We computed minimum direct gaps with SCAN in GPAW for 19 crystals that contain gallium, and the table gives the results. The crystal structures had been relaxed beforehand, using PBEsol. The mean atomic mass column is not a result of the calculations but follows from the formula.

| crystal | mean atomic mass (u) | minimum direct gap (eV) |
|---|---|---|
| Na3GaO3 (C2/m) | 27 | 3.12 |
| AlGaO3 (R32) | 29 | 4.89 |
| ScAlGaN3 (P3m1) | 31 | 2.55 |
| AlGaS3 (R32) | 39 | 2.04 |
| YScGaN3 (P3m1) | 41 | 2.24 |
| GaCuO2 (P6_3/mmc) | 41 | 2.15 |
| GaN (zinc blende) | 42 | 2.26 |
| Al2GaAsP2 (P3m1) | 43 | 2.06 |
| YGaN2 (P3m1) | 47 | 1.48 |
| Y2GaN3 (P3m1) | 48 | 1.83 |
| Al5GaAs6 (Pmm2) | 55 | 1.72 |
| GaIn2N3 (P-3m1) | 57 | 0.96 |
| Ga2HgS4 (I-4) | 67 | 2.09 |
| GaIn3P4 (P-4m2) | 67 | 1.14 |
| GaAs (zinc blende) | 72 | 0.68 |
| GaCuSe2 (I-42d) | 73 | 0.43 |
| Al2GaInSbAs3 (Amm2) | 73 | 0.78 |
| Ga2InAs3 (I-4m2) | 80 | 0.33 |
| GaAlSb2 (P-4m2) | 85 | 0.65 |

On the whole, a crystal with a higher mean atomic mass usually has a smaller minimum direct gap. The tendency does not hold for Ga2HgS4 and YGaN2. The mean atomic mass is 67 u for Ga2HgS4 and 47 u for YGaN2, while the minimum direct gap is 2.09 eV and 1.48 eV respectively, so the minimum direct gap of Ga2HgS4 is larger. A mean minimum direct gap of 3.39 eV holds for the 3 crystals that contain oxygen, while the rest average 1.45 eV.